The band gaps of crystals of space group P3m1 as calculated

Calculations with LDA in CP2K supply the band gaps of 9 crystals of space group P3m1, and the table collects the results. It should be kept in mind that the geometries come from a prior relaxation with r2SCAN. Unlike the other columns, the mean atomic mass is not computed from the calculations. It is fixed by the formula alone.

| crystal | mean atomic mass (u) | band gap (eV) |
|---|---|---|
| MgZn7Se2S6 | 52.0 | 1.34 |
| MgZn2Se3 | 65.3 | 1.26 |
| Zn8SO7 | 41.7 | 0.59 |
| CdHg2Te2Se | 141.3 | 0.00 |
| ZrTiVN3 | 38.7 | 0.00 |
| SiC | 20.0 | 2.00 |
| Zr2CN | 52.1 | 0.00 |
| Si3GeC4 | 25.6 | 1.89 |
| Hg4TeSeS2 | 134.1 | 0.00 |

- If we order the crystals by band gap, we see that those with a larger band gap mostly have a lower mean atomic mass, though not in every case.
- A counterexample is provided by MgZn2Se3, whose band gap of 1.26 eV is larger than the 0.00 eV of ZrTiVN3, while its mean atomic mass (65.3 u) is nevertheless higher than the 38.7 u of ZrTiVN3.
- Grouping the table in two, the 3 crystals that contain carbon reach a mean band gap of 1.30 eV, and the other crystals one of 0.53 eV.

The band gaps from LDA should be read with the usual caution, since they tend to be smaller than measured ones.